On the Debye temperature, volume per atom and Poisson's ratio of crystals that contain aluminium

This table collects calculated values of Debye temperature, volume per atom and Poisson's ratio for 12 crystals that contain aluminium. The calculations used PET-OMAD-S+D3(BJ) as implemented in UPET.

```
crystal         structure  elastic Debye temperature (K)  volume per atom (Å³)  Poisson's ratio
Sc3AlN4             Pm-3m                            955                 10.31             0.19
YScAlN3              P3m1                            749                 10.94             0.23
Al2B2AsP3            Amm2                            557                 15.82             0.28
Al5GaP4N2              Cm                            542                 16.17             0.29
Al4GaP5                Cm                            481                 19.88             0.29
Al4Ga2AsP5             Cm                            437                 20.19             0.28
Al4InP5               R3m                            434                 20.84             0.30
AlIn3N4              Pmm2                            427                 13.83             0.33
Al3Ga2InAs3P3          Cm                            352                 21.69             0.29
Al3GaInAs5             Pm                            312                 23.15             0.29
Al2In4B2Sb3As5         Pm                            264                 23.98             0.31
AlIn2Sb3             P3m1                            213                 31.54             0.30
```

Of all crystals in the table, AlIn2Sb3 has the largest volume per atom, at 31.54 Å³. The smallest volume per atom belongs to Sc3AlN4, at 10.31 Å³. As a rule, a larger volume per atom goes with a lower Debye temperature, though the rule need not hold for every pair. Compare Al4GaP5 with AlIn3N4. The volume per atom is 19.88 Å³ for Al4GaP5 and 13.83 Å³ for AlIn3N4. The Debye temperature, however, is 481 K for Al4GaP5 and 427 K for AlIn3N4, so it is higher for Al4GaP5.